### Table of lattice parameter a and density for crystals with the bcc structure

We calculated the lattice parameter a and density of 6 crystals with the bcc structure with revPBE+D3(BJ) as implemented in VASP, and the values are collected in the table.

| crystal | a (Å) | density (g/cm³) |
|---|---|---|
| Ag | 3.2175 | 10.8 |
| Pb | 3.8999 | 11.6 |
| Pt | 3.1094 | 21.6 |
| Hf | 3.4958 | 13.9 |
| Pd | 3.0735 | 12.2 |
| Ti | 3.1595 | 5.0 |

A comparison of the density with the lattice parameter a revealed no systematic connection for these crystals. The lattice parameter a ranged from 3.0735 Å for Pd to 3.8999 Å for Pb.